The table lists the minimum optical phonon frequency, maximum zone-centre phonon frequency without LO shift and formation energy of 8 crystals that contain phosphorus, as calculated with PBE in VASP.

| crystal | structure | min. optical phonon at Γ (cm⁻¹) | max. phonon at Γ, no LO shift (cm⁻¹) | formation energy (eV/atom) |
|---|---|---|---|---|
| YPbPS | P4/mmm | 60.94 | 198.86 | -1.045 |
| SrCdPCl | Pmm2 | 34.00 | 286.75 | -0.976 |
| AlInAsP | R3m | 69.03 | 361.28 | -0.348 |
| NbVP2 | Imm2 | 192.04 | 389.48 | -0.910 |
| Al2GaInP4 | P-42m | 80.47 | 410.05 | -0.463 |
| Li3LaSbP | P3m1 | 89.61 | 417.20 | -0.933 |
| Au2GeP2 | Cmcm | -37.56 | 539.80 | -0.023 |
| B6P | R-3m | 328.57 | 1042.42 | -0.295 |

The highest formation energy in the table is found for Au2GeP2 (-0.023 eV/atom), the lowest for YPbPS (-1.045 eV/atom). Where the formation energy is higher, the maximum zone-centre phonon frequency without LO shift is mostly higher too. One exception is given by AlInAsP, whose formation energy (-0.348 eV/atom) is higher than that of Li3LaSbP (-0.933 eV/atom) while its maximum zone-centre phonon frequency without LO shift (361.28 cm⁻¹) is lower than that of Li3LaSbP (417.20 cm⁻¹).

In the table of phonon frequencies, imaginary modes are listed as negative numbers. Where such a mode appears, the structure is not stable in the form in which it was computed.